## Computed net spin moments per atom for crystals of four elements

The table below holds the net spin moments per atom of 13 crystals of four elements, obtained from PBE+D2 calculations performed in Quantum ESPRESSO 7.5. Prior relaxation of the structures used PBE. The column of mean atomic mass is derived from the formula alone.

| crystal | structure | net moment per atom (μB) | mean atomic mass (u) |
|---|---|---|---|
| MnCoNiPd | Pmmm | 1.529 | 70 |
| FeCoNiPd | Pmmm | 1.425 | 70 |
| MnZnSeS | P3m1 | 1.250 | 58 |
| CrFeBSb | Pmn2_1 | 0.969 | 60 |
| MnAlInNi | P4mm | 0.677 | 64 |
| AlGaFe2F10 | C2/m | 0.571 | 28 |
| LiFeC2O6 | R32 | 0.500 | 18 |
| FeCuC2O6 | R-3 | 0.500 | 24 |
| CrFeBP | Pmn2_1 | 0.481 | 37 |
| NbCrCN | R3m | 0.474 | 43 |
| LiMnC2O6 | R32 | 0.400 | 18 |
| LiVC2O6 | R32 | 0.200 | 18 |
| MnCoSO | Cm | 0.000 | 40 |

The net spin moment per atom spans from 0.000 μB for MnCoSO to 1.529 μB for MnCoNiPd. In most cases, the mean atomic mass is higher where the net spin moment per atom is larger. LiFeC2O6 departs from this trend: its net spin moment per atom of 0.500 μB exceeds the 0.000 μB of MnCoSO, yet its mean atomic mass of 18 u is lower than the 40 u of MnCoSO. For the 3 crystals that contain nickel, the net spin moment per atom averages 1.210 μB, compared with 0.534 μB for the rest.